# Table of crystals of space group Pmmm: mean nearest-neighbour distance, lattice parameter b and density

Calculated mean nearest-neighbour distance, lattice parameter b and density are given for 11 crystals of space group Pmmm. The calculations were done with rigid-ion Morse in LAMMPS. The mean atomic mass is not a result of the calculations. It follows from the formula.

```
crystal      mean nearest-neighbour distance (Å)  mean atomic mass (u)  b (Å)  density (g/cm³)
Zr3TiO8                                    2.174                  37.5   5.06              5.8
Ti3GeO8                                    1.929                  28.7   6.39              4.7
Si3GeO8                                    1.825                  23.7   6.07              4.6
SiGeSn6O16                                 1.943                  44.5   6.59              6.6
ZrTi3O8                                    1.966                  30.2   6.54              4.5
TiSi3O8                                    1.828                  21.7   6.09              4.1
Sr4ZrTi3O12                                2.121                  38.9   5.59              5.1
TiSnO4                                     1.984                  38.4   6.59              5.7
Zr3SiO8                                    2.117                  35.8   5.00              5.7
Mg3ZnO4                                    2.103                  25.3   4.22              4.5
SnSiO4                                     1.883                  35.1   6.34              5.7
```

The density ranges from 4.1 g/cm³ for TiSi3O8 to 6.6 g/cm³ for SiGeSn6O16. Crystals with a higher density mostly have a higher mean atomic mass as well. This is a tendency, not a strict rule. One exception is Zr3TiO8 compared with Sr4ZrTi3O12: Zr3TiO8 has the higher density of the two (5.8 g/cm³ against 5.1 g/cm³), yet its mean atomic mass is lower (37.5 u against 38.9 u). Why is Sr4ZrTi3O12 less dense than Zr3TiO8 despite heavier atoms? The volume per atom is 12.668 Å³ for Sr4ZrTi3O12 and 10.783 Å³ for Zr3TiO8. Density equals the mean atomic mass divided by this volume, so the larger volume of Sr4ZrTi3O12 explains the result. A mean density of 6.0 g/cm³ is obtained for the 3 crystals that contain tin. The remaining crystals give 4.9 g/cm³.